### Crystals of four elements: maximum zone-centre phonon frequency without LO shift, minimum optical phonon frequency and mean nearest-neighbour distance

We compute the maximum zone-centre phonon frequency without LO shift, minimum optical phonon frequency and mean nearest-neighbour distance of 21 crystals of four elements with PET-MAD-S 1.6, using UPET, and collect the results in the table.

| crystal | structure | max. phonon at Γ, no LO shift (cm⁻¹) | min. optical phonon at Γ (cm⁻¹) | mean nearest-neighbour distance (Å) |
|---|---|---|---|---|
| CuAgHgI4 | P222 | 140.1 | 23.62 | 2.68 |
| InAuPtSn | P3m1 | 168.2 | 68.11 | 2.75 |
| Sc2GeTe2Se2 | I-4m2 | 211.7 | -97.01 | 2.79 |
| NaY2Zn8In | Pmm2 | 239.2 | 38.07 | 2.69 |
| Ga3In2Sb4P | R3m | 340.1 | 29.31 | 2.61 |
| VGaSb4Se10 | Cm | 343.0 | 12.57 | 2.47 |
| BaMgCl2F2 | R-3m | 343.6 | -144.98 | 2.61 |
| TiWSiGe | Pmm2 | 387.1 | 99.51 | 2.62 |
| Mg6TeSe3S2 | P3m1 | 390.9 | 31.37 | 2.53 |
| Hf2SeSCl4 | P4/mmm | 488.8 | -56.93 | 2.48 |
| LiTa2SbN4 | I-4m2 | 554.7 | 100.89 | 2.20 |
| Zr6HfCN6 | Cm | 570.1 | 124.73 | 2.28 |
| YSc2InN4 | P4mm | 607.8 | 113.84 | 2.23 |
| Zr2TiNbN4 | P-6m2 | 670.5 | 117.53 | 2.21 |
| AlAsPN | Pmm2 | 711.4 | -379.86 | 2.09 |
| LiAlPF | P6_3mc | 721.6 | -152.30 | 2.07 |
| Ga4Sb3As2N3 | Cm | 732.4 | -41.71 | 2.16 |
| Ba2LaNbO6 | C2/m | 746.0 | 49.73 | 2.18 |
| YAl2InN4 | P3m1 | 835.5 | 60.61 | 1.96 |
| Sc3InB2N6 | C2 | 937.6 | -107.68 | 1.74 |
| Y2Al3BN6 | Cm | 1239.4 | -477.50 | 1.83 |

The minimum optical phonon frequency reaches its maximum for Zr6HfCN6 (124.73 cm⁻¹) and its minimum for Y2Al3BN6 (-477.50 cm⁻¹). We find no clear link between the mean nearest-neighbour distance and the minimum optical phonon frequency in this set. The mean nearest-neighbour distance barely separates BaMgCl2F2 (2.61 Å) from TiWSiGe (2.62 Å), yet their minimum optical phonon frequency differs clearly, at -144.98 cm⁻¹ and 99.51 cm⁻¹. The phonon table uses negative numbers for imaginary frequencies. Each of these signals that the structure, as given, is not stable in this form.